### A survey of point defects in crystals that contain oxygen: computed maximum atomic spin moment and gap between filled and empty levels

The following table reports calculated values of the maximum atomic spin moment and gap between filled and empty levels for 10 point defects in crystals that contain oxygen, obtained at the LDA level in CP2K. Structural relaxation preceded the calculations and was performed with PBEsol.

| crystal | crystal structure | defect | max. spin moment of an atom (μB) | gap between filled and empty levels (eV) |
|---|---|---|---|---|
| K2V2MnO7 | P-42_1m | Zr-doped, cell of 24 atoms | 4.4 | 0.09 |
| GeSnO4 | Cmmm | V-doped, cell of 24 atoms | 1.1 | 0.30 |
| Mg3MnO4 | C2/m | O vacancy (next to 5 Mg and 1 Mn), cell of 31 atoms | 4.7 | 0.80 |
| ScGaIn2O6 | R3 | Cd-doped, cell of 40 atoms | 0.1 | 0.00 |
| AlFeAs2O6 | R3m | O interstitial, cell of 41 atoms | 4.1 | 0.69 |
| TiO2 | P4_2/mnm | F interstitial, cell of 25 atoms | 0.5 | 0.83 |
| MgZnCd2O4 | P3m1 | Zn vacancy, cell of 31 atoms | 0.0 | 0.00 |
| AlPO4 | I-4 | Al-on-P antisite, −1% biaxial strain in the (001) plane, cell of 30 atoms | 0.5 | 0.47 |
| ZnSnO3 | R-3 | Bi-doped, cell of 40 atoms | 0.2 | 0.00 |
| Al3InO6 | R3 | Zn-doped, cell of 40 atoms | 0.1 | 0.00 |

On the whole, the gap between filled and empty levels and the maximum atomic spin moment rise together: where the gap between filled and empty levels is larger, the maximum atomic spin moment is usually larger too. A counterexample is provided by the F interstitial in TiO2, whose gap between filled and empty levels is larger than that of Zr-doped K2V2MnO7 (0.83 eV against 0.09 eV) while its maximum atomic spin moment is smaller (0.5 μB against 4.4 μB).